## A table of substitution energy, distance to the site's neighbours, change in volume per atom and density of states near the Fermi level for aluminium-doped crystals that contain tellurium

The values in the table below are the substitution energy, distance to the site's neighbours, change in volume per atom and density of states near the Fermi level of 6 aluminium-doped crystals that contain tellurium, calculated with r2SCAN+D3(BJ) using VASP 6.6.1.

| crystal | crystal structure | defect | substitution energy (eV) | mean distance to neighbours (Å) | change in volume (%) | DOS within 0.4 eV of the Fermi level (states/eV per atom) |
|---|---|---|---|---|---|---|
| ZrSnTe4 | P-3m1 | Al-doped, cell of 24 atoms | -0.50 | 2.801 | -2.0 | 0.3 |
| Pt3TeSe5 | P3m1 | Al-doped, cell of 36 atoms | -1.39 | 2.567 | -0.2 | 0.2 |
| ZrTiTeSe3 | Pm | Al-doped, cell of 24 atoms | 1.82 | 2.616 | 0.4 | 0.2 |
| TiTe2 | CdI2 type | Al-doped, cell of 27 atoms | 1.75 | 2.763 | 0.9 | 0.4 |
| TiPtTe2Se2 | P-3m1 | Al-doped, cell of 24 atoms | 0.11 | 2.700 | 1.1 | 0.5 |
| PtTeSe | P3m1 | Al-doped, cell of 27 atoms | -0.35 | 2.620 | 1.7 | 0.3 |

The distance to the site's neighbours and the density of states near the Fermi level broadly go together here, so that a larger distance to the site's neighbours usually comes with a higher density of states near the Fermi level. Not every pair fits, though. Al-doped ZrSnTe4 has a distance to the site's neighbours of 2.801 Å and Al-doped TiPtTe2Se2 one of 2.700 Å, so Al-doped ZrSnTe4 is the one with the larger distance to the site's neighbours, and still its density of states near the Fermi level of 0.3 states/eV per atom is lower than the 0.5 states/eV per atom of Al-doped TiPtTe2Se2. The mean density of states near the Fermi level is 0.4 states/eV per atom for the 3 crystals that contain titanium and 0.3 states/eV per atom for all the others. The defects considered are neutral, and the energies are for exchanging atoms with the pure elements.